Computed values of density of states near the Fermi level and maximum atomic spin moment for point defects in crystals that contain arsenic

The table lists the density of states near the Fermi level and maximum atomic spin moment of 10 point defects in crystals that contain arsenic, as calculated with PBE in VASP 6.6.1.

```
crystal     crystal structure                               defect  DOS within 0.4 eV of the Fermi level (states/eV per atom)  max. spin moment of an atom (μB)
MgVAs2               P6_3/mmc           Au-doped, cell of 32 atoms                                                        0.4                               0.9
Li2Fe2AsP                P4mm            O-doped, cell of 24 atoms                                                        0.5                               1.0
MnNiCu2As2             P2_1/m                               25% Sb                                                        0.5                               3.5
LiFeAs                 P4/nmm                               25% Zn                                                        0.6                               0.0
Fe2AsI                      –                        25% Te, sheet                                                        0.6                               2.7
CoAs                     Pnma  Co-on-As antisite, cell of 32 atoms                                                        0.6                               1.9
NaFeAs                 P4/nmm         Na vacancy, cell of 23 atoms                                                        0.7                               0.3
FeReAs                  P-62m           Sn-doped, cell of 27 atoms                                                        0.9                               0.5
Fe2As                  P4/nmm                             12.5% Ge                                                        1.0                               2.6
Fe4AsP                   P4mm           Ge-doped, cell of 24 atoms                                                        1.0                               2.2
```

The 7 crystals that contain iron have a mean density of states near the Fermi level of 0.8 states/eV per atom, the others one of 0.5 states/eV per atom. For these crystals, the density of states near the Fermi level cannot be judged from the maximum atomic spin moment, as no clear trend is seen.